Calculated Debye temperature, volume per atom, Young's modulus and maximum zone-centre phonon frequency without LO shift for crystals of space group P2

With PET-OMat-S in UPET, the Debye temperature, volume per atom, Young's modulus and maximum zone-centre phonon frequency without LO shift were calculated for 11 crystals of space group P2. The results are listed in the table.

```
crystal,elastic Debye temperature (K),volume per atom (Å³),Young's modulus (GPa),"max. phonon at Γ, no LO shift (cm⁻¹)"
Si4GeSn3,316,26.188,86,405.7
WMoSi4,559,13.575,324,428.6
MgZnTe2O8,490,11.581,161,754.3
HfV2WO8,401,12.964,135,854.4
TiNbVSi6,677,13.945,282,408.4
HfTi2SnO8,407,13.016,124,775.6
Cd6TeSe3S2,205,26.248,51,251.5
HfTiTa2Si8,510,14.940,267,402.9
NiAuSn6Bi2,137,26.029,36,160.6
MgCdW2O8,393,12.385,139,845.5
Co2WMoO8,447,11.299,154,815.7
```

Of all entries, the maximum zone-centre phonon frequency without LO shift of HfV2WO8 is highest (854.4 cm⁻¹). That of NiAuSn6Bi2 is lowest (160.6 cm⁻¹). The maximum zone-centre phonon frequency without LO shift and the volume per atom tend to move in opposite directions. A higher maximum zone-centre phonon frequency without LO shift is mostly found with a smaller volume per atom. Against this tendency, the volume per atom of HfV2WO8 (12.964 Å³) is larger than that of MgZnTe2O8 (11.581 Å³), although HfV2WO8 has a higher maximum zone-centre phonon frequency without LO shift (854.4 cm⁻¹ against 754.3 cm⁻¹). Of these crystals, 5 contain oxygen. Their mean maximum zone-centre phonon frequency without LO shift is 809.1 cm⁻¹. For the others, it is 342.9 cm⁻¹. For Si4GeSn3, the maximum zone-centre phonon frequency without LO shift is 405.7 cm⁻¹, and for TiNbVSi6, 408.4 cm⁻¹. These are nearly the same. The volume per atom values, 26.188 Å³ and 13.945 Å³, are not.